### Films that contain antimony: mean nearest-neighbour distance and surface energy

The table lists the mean nearest-neighbour distance and surface energy of 10 films that contain antimony, calculated with PET-OMAD-S in UPET.

```
crystal            crystal structure    film  mean nearest-neighbour distance (Å)  surface energy (J/m²)
Al2GaSb3(11-20)                 P3m1   4.4 Å                                2.614                  0.517
GaIn4SbAs4(11-20)                R3m   6.5 Å                                2.594                  0.545
AlInSbAs(11-20)                 P3m1   8.6 Å                                2.540                  0.503
GaCdSbSe(11-20)                  R3m  15.1 Å                                2.537                  0.400
Al3SbAs2(010)                   Imm2  12.5 Å                                2.485                  0.785
Al6Sb3AsP2(010)                   Cm  18.6 Å                                2.448                  0.611
Ga2SbP(11-20)                    R3m   6.2 Å                                2.414                  0.581
Ga6Sb2AsP3(100)                   C2  12.3 Å                                2.407                  0.594
GaBSbAs(11-20)                   R3m   3.8 Å                                2.159                  0.649
AlInSbN(11-20)                  P3m1   7.8 Å                                2.108                  0.192
```

The mean nearest-neighbour distance showed no clear dependence on surface energy across the table. Of the entries, 6 contain arsenic. Their mean surface energy was 0.615 J/m², compared with 0.422 J/m² for the others. The calculated surface energy was highest for Al3SbAs2(010) (0.785 J/m²) and lowest for AlInSbN(11-20) (0.192 J/m²).